## Formation energy and minimum direct gap for crystals of three elements, as calculated

We list below the formation energy and minimum direct gap of 11 crystals of three elements. None of these numbers is measured: all come from PBE+D3(BJ) calculations run in CP2K.

```json
[
  {"crystal": "LiAlTe2", "structure": "R3m", "formation energy (eV/atom)": -0.6433, "minimum direct gap (eV)": 0.36},
  {"crystal": "LiAgS", "structure": "half-Heusler", "formation energy (eV/atom)": -0.7467, "minimum direct gap (eV)": 0.60},
  {"crystal": "LiAgTe", "structure": "half-Heusler", "formation energy (eV/atom)": -0.5161, "minimum direct gap (eV)": 0.80},
  {"crystal": "B3SbP2", "structure": "Imm2", "formation energy (eV/atom)": -0.1274, "minimum direct gap (eV)": 0.85},
  {"crystal": "HgBiO2", "structure": "C2/m", "formation energy (eV/atom)": -0.7366, "minimum direct gap (eV)": 0.97},
  {"crystal": "SiPbN2", "structure": "R3m", "formation energy (eV/atom)": -0.1751, "minimum direct gap (eV)": 1.41},
  {"crystal": "Hg6Si2O7", "structure": "C2/m", "formation energy (eV/atom)": -1.2278, "minimum direct gap (eV)": 1.49},
  {"crystal": "MgB2Cl8", "structure": "P-3m1", "formation energy (eV/atom)": -1.0735, "minimum direct gap (eV)": 3.30},
  {"crystal": "LaLuO3", "structure": "P3m1", "formation energy (eV/atom)": -3.4480, "minimum direct gap (eV)": 4.40},
  {"crystal": "Mg2ZnCl6", "structure": "C2/m", "formation energy (eV/atom)": -1.7122, "minimum direct gap (eV)": 4.57},
  {"crystal": "KNaCl2", "structure": "R-3m", "formation energy (eV/atom)": -2.0606, "minimum direct gap (eV)": 5.10}
]
```

Of all the crystals in the table, KNaCl2 has the largest minimum direct gap, 5.10 eV, and LiAlTe2 the smallest, 0.36 eV. If we compare two crystals, the one with the higher formation energy will in most cases have the smaller minimum direct gap. SiPbN2 and LiAgS go against this. Although SiPbN2 has the higher formation energy of the two (-0.1751 eV/atom and -0.7467 eV/atom), its minimum direct gap of 1.41 eV is larger than the 0.60 eV of LiAgS. Of the crystals in the table, 3 contain chlorine. Their mean minimum direct gap is 4.32 eV, while that of the others is 1.36 eV.